## Calculated refractive index and Young's modulus of crystals of space group R3

The table lists the refractive index and Young's modulus of 12 crystals of space group R3, calculated with PBE in VASP.

```
crystal	long-wavelength refractive index	Young's modulus (GPa)
LaGa2BiO6	2.376	164.3
LiNbTeO6	2.296	215.6
MgGeSn2O6	2.273	124.4
LuAl2BiO6	2.270	224.8
ScGa3O6	2.143	205.8
AlGaIn2O6	2.121	204.3
Li2NbAsO6	2.089	96.4
YAl2InO6	2.006	199.9
Na2BiSbO6	1.989	77.6
YAl2GaO6	1.984	211.6
K2BiSbO6	1.941	69.2
Al3InO6	1.926	276.6
```

LaGa2BiO6 and Al3InO6 mark the two ends of the refractive index range, at 2.376 and 1.926 respectively. Young's modulus and refractive index do not appear to be related in any clear way here. Among the entries, 3 crystals contain indium. Their mean refractive index is 2.018, against 2.151 for the rest of the table.